# A table of crystals of three elements and their elastic constant C33 and volume per atom

This table collects 13 crystals of three elements together with their elastic constant C33 and volume per atom. The values come from calculations with MACE-MPA-0+D3(BJ), run in MACE.

```
crystal,structure,C33 (GPa),volume per atom (Å³)
La2GeI2,R-3m,45.81,36.10
In4Se3S,R3m,42.55,29.45
Y2Te2S,R-3m,39.87,29.35
AlGa4Sb5,I-4m2,74.96,28.74
PtSnS4,P-3m1,37.06,20.69
SnSiO4,I-4,38.97,17.76
Yb2SO,P4/mmm,231.32,17.42
LaLuO3,P-3m1,151.07,14.21
NaTaO3,R-3,105.75,12.96
Zr5SiN8,R-3m,281.32,12.59
MgHfO3,R32,254.83,11.52
GaInO3,R-3,277.18,11.34
ScAlO3,R32,301.37,10.12
```

- The volume per atom and the elastic constant C33 tend to move in opposite directions: where the volume per atom is larger, the elastic constant C33 is mostly lower.
- Here is one case that does not fit: the volume per atom is 36.10 Å³ for La2GeI2 and 20.69 Å³ for PtSnS4, while the elastic constant C33 is 45.81 GPa for La2GeI2 and 37.06 GPa for PtSnS4, so La2GeI2 has the higher elastic constant C33 of the two.
- A further exception shows up when we compare In4Se3S with SnSiO4. Even though In4Se3S has the larger volume per atom of the two (29.45 Å³ versus 17.76 Å³), the elastic constant C33 of In4Se3S is higher, with 42.55 GPa while SnSiO4 reaches 38.97 GPa.